# Computed minimum direct gap and mean nearest-neighbour distance of crystals that contain bismuth

This table holds minimum direct gap and mean nearest-neighbour distance of 13 crystals that contain bismuth. None of it is measured. I calculated everything with PBE+D3(BJ) in CP2K 2026.2.

| crystal | structure | minimum direct gap (eV) | mean nearest-neighbour distance (Å) |
|---|---|---|---|
| SrCuBiSe3 | Cmcm | 1.3 | 2.6746 |
| AgBiS2 | R-3m | 1.1 | 2.7710 |
| AuBiF4 | Cmmm | 0.4 | 2.3157 |
| BiSbS3 | C2/m | 0.4 | 2.6004 |
| Cs3BiCl6 | Fm-3m | 3.9 | 3.0592 |
| SrCuBiS3 | Cmcm | 1.7 | 2.5461 |
| RbBiO2 | R-3m | 1.6 | 2.5773 |
| CuBiTeSe | R3m | 0.7 | 2.6245 |
| AlBiO3 | R3c | 2.8 | 1.9903 |
| BaBiBrO2 | I4mm | 2.0 | 2.5844 |
| Bi2Te3 | R-3m | 0.2 | 3.1170 |
| LuBiS2O | P4/nmm | 0.9 | 2.4619 |
| AuBiCl4 | Cmmm | 0.8 | 2.6895 |

I find no clear relation between the minimum direct gap and the mean nearest-neighbour distance in this table. Of all entries, Bi2Te3 has the largest mean nearest-neighbour distance (3.1170 Å) and AlBiO3 the smallest (1.9903 Å).